I calculated the change in volume per atom, gap between filled and empty levels and distance to the site's neighbours of 12 point defects in crystals that contain oxygen with r2SCAN, running the unnamed code, and set out the values in the table below.

```
crystal	crystal structure	defect	change in volume (%)	gap between filled and empty levels (eV)	mean distance to neighbours (Å)
TaGaO4	P2/c	6.25% S	4.73	2.672	2.3044
PbTiO3	P4mm	V-doped, cell of 40 atoms	0.31	1.239	1.9043
SnO2	rutile	6.25% Se	6.03	0.833	2.4551
BaZr2SnO6	Pmm2	Bi-doped, cell of 40 atoms	0.50	0.744	2.4637
MgZn3Cd2O6	Cm	Sn-doped, cell of 36 atoms	0.11	0.614	2.1025
ScSbO4	I-4	Cd-doped, cell of 48 atoms	-3.04	0.327	2.1234
Zr3HfO8	Pmm2	Ta-doped, cell of 24 atoms	-0.32	0.159	1.9942
ZnWO4	P2/c	Ag-doped, cell of 24 atoms	3.69	0.134	2.2218
Zn2GaNO2	Cmc2_1	Pb-doped, cell of 36 atoms	3.24	0.000	2.2171
Mg2ZnO3	P-3m1	Bi-doped, cell of 48 atoms	5.07	0.000	2.3026
Y2ZnNiO6	R-3	Al-doped, cell of 40 atoms	-1.00	0.000	1.9093
LaYO3	P-3m1	4.17% F	0.42	0.000	2.3765
```

I can see no clear relation between gap between filled and empty levels and change in volume per atom in this table.